Below are the electron–phonon coupling constant and c-axis Drude plasma energy of 11 crystals of space group P4/nmm, each obtained from an r2SCAN calculation in the unnamed code.

| crystal | electron–phonon coupling λ | c-axis Drude plasma energy (eV) |
|---|---|---|
| ZrTiGe | 0.59 | 2.9 |
| V2Pd | 0.58 | 2.8 |
| ZrTaN | 0.55 | 4.6 |
| PtRu | 0.47 | 5.9 |
| NiRu | 0.46 | 6.2 |
| TaMo | 0.31 | 7.1 |
| TiCu | 0.31 | 3.6 |
| ScHfSn | 0.26 | 1.6 |
| TiAu | 0.25 | 3.0 |
| TaSiSb | 0.16 | 2.4 |
| NiPtGe | 0.12 | 3.2 |

The c-axis Drude plasma energy and the electron–phonon coupling constant show no consistent connection here. Of all entries, TaMo shows the highest c-axis Drude plasma energy (7.1 eV) and ScHfSn the lowest c-axis Drude plasma energy (1.6 eV).